**Computed volume per atom, elastic constant C12, elastic constant C11 and elastic constant C44 across crystals of space group Pm-3m**

For 9 crystals of space group Pm-3m, the volume per atom, elastic constant C12, elastic constant C11 and elastic constant C44 were calculated with SevenNet-l3i5 using SevenNet, and the table gives the results.

<table>
<tr><th>crystal</th><th>volume per atom (Å³)</th><th>C12 (GPa)</th><th>C11 (GPa)</th><th>C44 (GPa)</th></tr>
<tr><td>V4CN3</td><td>8.8</td><td>194.8</td><td>560.0</td><td>29.36</td></tr>
<tr><td>Ti3InN4</td><td>10.5</td><td>183.6</td><td>473.0</td><td>100.77</td></tr>
<tr><td>Ta4CN3</td><td>10.9</td><td>219.8</td><td>595.3</td><td>40.28</td></tr>
<tr><td>Nb4CN3</td><td>11.1</td><td>163.3</td><td>544.3</td><td>49.09</td></tr>
<tr><td>AlIn3N4</td><td>12.1</td><td>133.0</td><td>295.1</td><td>103.81</td></tr>
<tr><td>CoRu3Si8</td><td>14.7</td><td>151.3</td><td>136.2</td><td>12.43</td></tr>
<tr><td>Ti3CoSi8</td><td>16.4</td><td>97.0</td><td>66.0</td><td>5.67</td></tr>
<tr><td>S</td><td>17.0</td><td>80.5</td><td>67.0</td><td>10.80</td></tr>
<tr><td>Ba3PbO</td><td>34.3</td><td>28.5</td><td>56.9</td><td>16.85</td></tr>
</table>

Crystals with a higher elastic constant C12 mostly have a smaller volume per atom. The tendency fails for Ta4CN3 and V4CN3. Although Ta4CN3 has the higher elastic constant C12, 219.8 GPa against 194.8 GPa, its volume per atom of 10.9 Å³ is larger than the 8.8 Å³ of V4CN3.